## Computed outward shift of the neighbours, maximum gap near the Fermi level and defect formation energy for point defects in crystals that contain oxygen

The table lists the outward shift of the neighbours, maximum gap near the Fermi level and defect formation energy of 8 point defects in crystals that contain oxygen, calculated with PBE in the unnamed code.

| crystal | crystal structure | defect | mean outward shift of neighbours (Å) | max. gap near the Fermi level (eV) | defect formation energy (eV) |
|---|---|---|---|---|---|
| BiVO4 | Pbcn | Bi-on-V antisite, cell of 48 atoms | 0.27 | 1.899 | 6.9 |
| MgZn3Cd2O6 | Cm | Cd vacancy (site 1 of 2), cell of 35 atoms | 0.07 | 0.703 | 4.6 |
| ZrTi2Pb3O9 | P4mm | O vacancy (site 1 of 6), cell of 29 atoms | 0.02 | 0.913 | 5.1 |
| La4MgS6O | P6_3mc | S vacancy (5-fold site), cell of 23 atoms | -0.04 | 1.360 | 3.9 |
| CsAgO | I4/mmm | O vacancy, cell of 35 atoms | -0.04 | 1.354 | 2.6 |
| ScInO3 | P6_3/mmc | Sc-on-In antisite, cell of 30 atoms | -0.05 | 2.397 | -4.5 |
| AlGaO3 | R32 | O vacancy (site 2 of 2), cell of 39 atoms | -0.10 | 3.087 | 4.7 |
| Ag2O | Pn-3m | Ag vacancy, cell of 23 atoms | -0.13 | 0.203 | 0.6 |

No clear trend links the defect formation energy to the maximum gap near the Fermi level here.